# Maximum atomic spin moments of selected crystals that contain iron

Using VASP 6.6.1 at the r2SCAN level, the maximum atomic spin moments were obtained for 12 crystals that contain iron. They are listed below. Structural relaxation had been carried out beforehand with PBE. The mean atomic mass needs no calculation beyond the formula itself.

| crystal | structure | max. spin moment of an atom (μB) | mean atomic mass (u) |
|---|---|---|---|
| MnFe3B4 | Pm | 2.4 | 33.21 |
| Fe2SeS | C222 | 3.1 | 55.68 |
| YFe3 | R-3m | 2.6 | 64.11 |
| FeAuTe2 | P-3m1 | 2.0 | 127.00 |
| Fe7Co | Im-3m | 2.7 | 56.23 |
| Fe12Pt2SiGe | I4/mmm | 3.0 | 72.56 |
| LiMnFeO4 | Imma | 4.0 | 25.96 |
| InFe2Co4Si | R-3m | 3.0 | 61.29 |
| Fe2CoO4 | spinel | 3.0 | 33.52 |
| Li3NbFe3O8 | R-3m | 4.0 | 27.28 |
| FeH4Cl2O2 | C2/m | 3.7 | 18.09 |
| MnFe4Co3 | Cmm2 | 3.0 | 56.89 |

Crystals that contain oxygen (4 of them) have an average maximum atomic spin moment of 3.7 μB, and the others one of 2.7 μB. On the whole, the maximum atomic spin moment is smaller where the mean atomic mass is higher. Compare Fe12Pt2SiGe with MnFe3B4: the mean atomic mass is 72.56 u and 33.21 u respectively, so Fe12Pt2SiGe has the higher mean atomic mass, yet its maximum atomic spin moment is larger (3.0 μB against 2.4 μB).

Calculations of this sort leave open whether all these crystals can be made. Some have so far existed only on paper.